Crystals of space group P-1: lattice parameter b, density, band gap and maximum atomic spin moment

Here are lattice parameter b, density, band gap and maximum atomic spin moment for 9 crystals of space group P-1. The calculations used PBE and were carried out in the unnamed plane-wave code.

```
crystal        b (Å)  density (g/cm³)  band gap (eV)  max. spin moment of an atom (μB)
La2MnSiO6       5.48              6.4            1.5                             4.042
HfTiTaNbO8      5.73              7.2            0.0                             0.530
MnCuRh2F12      5.38              4.6            0.0                             2.637
La2NiSiO6       5.41              6.7            1.2                             1.567
Gd4LuSc3O12     5.81              7.2            3.0                             6.788
NiCuRh2F12      5.40              4.6            0.0                             1.723
FeHSe2          5.96              5.3            0.0                             1.075
LaMnCrIr2As12   7.43              8.0            0.0                             1.879
La2FeSiO6       5.41              6.5            0.2                             3.265
```

- The densities mostly follow the lattice parameters b. A crystal with a larger lattice parameter b usually has a higher density.
- FeHSe2 and La2NiSiO6 are one exception to this. The lattice parameter b of FeHSe2 is larger (5.96 Å against 5.41 Å). Its density is lower (5.3 g/cm³ against 6.7 g/cm³).
- The mean density is 6.8 g/cm³ for the 5 crystals that contain oxygen. For the remaining crystals it is 5.6 g/cm³.
- MnCuRh2F12 and La2NiSiO6 are close in lattice parameter b (5.38 Å and 5.41 Å). They are far apart in density (4.6 g/cm³ and 6.7 g/cm³).

These calculations do not show whether each crystal can be made. Some of them exist only on paper.